Listed here are 10 tin-doped crystals together with their distance to the site's neighbours, substitution energy and change in volume per atom. The values come from PBE calculations run in GPAW 26.7.0.

```
crystal     crystal structure                      defect  mean distance to neighbours (Å)  substitution energy (eV)  change in volume (%)
GaCuSe2                 I-42d  Sn-doped, cell of 32 atoms                            2.722                     1.243                 2.228
SiGe              zinc blende  Sn-doped, cell of 32 atoms                            2.570                     0.418                 1.516
PdPb2                  I4/mcm  Sn-doped, cell of 24 atoms                            3.430                    -0.194                -0.606
Ge                   P6_3/mmc  Sn-doped, cell of 32 atoms                            2.616                     0.263                 1.555
Cr2Al                  I4/mmm  Sn-doped, cell of 27 atoms                            2.791                     1.124                 1.617
Zr2HfN3                 P-3m1  Sn-doped, cell of 24 atoms                            2.368                     6.099                 2.445
AlGa4As5                  R3m  Sn-doped, cell of 40 atoms                            2.649                     1.138                 2.054
TiAlGa                  I-4m2  Sn-doped, cell of 24 atoms                            2.864                     1.050                 2.161
AlFe                CsCl type  Sn-doped, cell of 32 atoms                            2.563                     1.383                 1.670
Na2LiGaAs2               Cmce  Sn-doped, cell of 24 atoms                            2.807                     1.649                 2.871
```

Among these crystals, Sn-doped Zr2HfN3 has the highest substitution energy (6.099 eV) and Sn-doped PdPb2 the lowest (-0.194 eV). In most cases, a crystal whose substitution energy is higher also has a larger change in volume per atom. For Sn-doped AlFe and Sn-doped TiAlGa, the relation is reversed. The substitution energy of Sn-doped AlFe is higher (1.383 eV against 1.050 eV), but its change in volume per atom is smaller (1.670 % against 2.161 %).

All defects are taken as neutral. Their energies refer to atoms exchanged with the pure elements.